# Maximum zone-centre phonon frequency without LO shift, longitudinal speed of sound, estimated Vickers hardness and volume per atom of crystals that contain indium

The 16 crystals that contain indium in the table are listed with their maximum zone-centre phonon frequency without LO shift, longitudinal speed of sound, estimated Vickers hardness and volume per atom. These were obtained from calculations with PET-OMAD-S+D3(BJ) in UPET.

| crystal | structure | max. phonon at Γ, no LO shift (cm⁻¹) | longitudinal speed of sound (km/s) | estimated Vickers hardness (GPa) | volume per atom (Å³) |
|---|---|---|---|---|---|
| InSb | wurtzite | 182.44 | 3.35 | 2.73 | 33.343 |
| Al2InSb2As | I-4m2 | 341.20 | 4.24 | 3.50 | 27.619 |
| Al2GaIn3Sb6 | Cm | 315.02 | 3.86 | 3.56 | 30.547 |
| AlIn2SbAs2 | Imm2 | 336.64 | 4.12 | 3.79 | 27.485 |
| Al2In5SbAs6 | Imm2 | 350.38 | 4.18 | 3.82 | 26.564 |
| Al2In5As6N | Imm2 | 401.04 | 4.48 | 4.42 | 23.787 |
| AlGaInAs3 | Imm2 | 364.33 | 4.58 | 4.58 | 23.784 |
| Al3In5P4N4 | P3m1 | 721.87 | 5.51 | 5.27 | 17.814 |
| Ga4In2AsP5 | Cm | 383.28 | 5.13 | 5.51 | 21.587 |
| Al4InP5 | R3m | 474.59 | 6.70 | 5.85 | 20.841 |
| Al5InP6 | P3m1 | 477.98 | 6.86 | 5.98 | 20.692 |
| InN | zinc blende | 468.78 | 5.41 | 7.70 | 15.240 |
| Ga5In3N8 | P3m1 | 701.08 | 6.26 | 10.87 | 12.663 |
| AlGaInN3 | P3m1 | 796.56 | 6.93 | 12.09 | 12.173 |
| AlGaInN3 | P2_1 | 704.86 | 7.05 | 13.02 | 12.027 |
| Al4GaInN6 | Cm | 772.24 | 8.20 | 14.22 | 11.169 |

- The highest longitudinal speed of sound belongs to Al4GaInN6 (8.20 km/s), the lowest longitudinal speed of sound to InSb (3.35 km/s).
- The estimated Vickers hardness and the longitudinal speed of sound tend to rise together.
- An exception: AlIn2SbAs2, with a higher estimated Vickers hardness than Al2InSb2As (3.79 GPa against 3.50 GPa), has a longitudinal speed of sound of 4.12 km/s, which is lower than the 4.24 km/s of Al2InSb2As.
- Averaged over the 5 crystals that contain antimony, the longitudinal speed of sound is 3.95 km/s. Averaged over the others, it is 6.10 km/s.

It should be kept in mind that these calculations do not decide whether all of the crystals can be made, and that some exist only on paper.